### Calculated work function, density of states near the Fermi level and surface energy for films that contain molybdenum

The numbers below are calculated, not measured. They give work function, density of states near the Fermi level and surface energy for 7 films that contain molybdenum, from PBEsol runs in Quantum ESPRESSO.

| crystal | crystal structure | film | work function (eV) | DOS within 0.2 eV of the Fermi level (states/eV per atom) | surface energy (J/m²) |
|---|---|---|---|---|---|
| MoB2(10-11) | P6/mmm | 10.2 Å | 4.999 | 0.4 | 1.259 |
| W2MoSi5Ge(010) | Cm | 4.6 Å | 4.560 | 0.5 | 2.317 |
| MoN(10-10) | NiAs type | 5.0 Å | 5.057 | 0.6 | 1.082 |
| WMo3N4(11-20) | P-6m2 | 7.1 Å | 4.398 | 0.6 | 2.760 |
| MoGe2(001) | I4/mmm | 8.2 Å | 4.463 | 0.7 | 1.688 |
| NbMo(010) | Cmmm | 18.2 Å | 4.592 | 0.8 | 2.733 |
| WMo3(010) | Immm | 4.4 Å | 4.518 | 1.1 | 3.127 |

For work function, MoN(10-10) is at the top with 5.057 eV. WMo3N4(11-20) is at the bottom with 4.398 eV. Crystals with a larger work function mostly have a lower surface energy. It's a tendency, not a rule.

NbMo(010) and MoGe2(001) go against this. NbMo(010) has the larger work function of the two (4.592 eV against 4.463 eV), but its surface energy is higher: 2.733 J/m² against 1.688 J/m². The mean work function is 4.492 eV for the 3 crystals that contain tungsten. For all others it is 4.778 eV.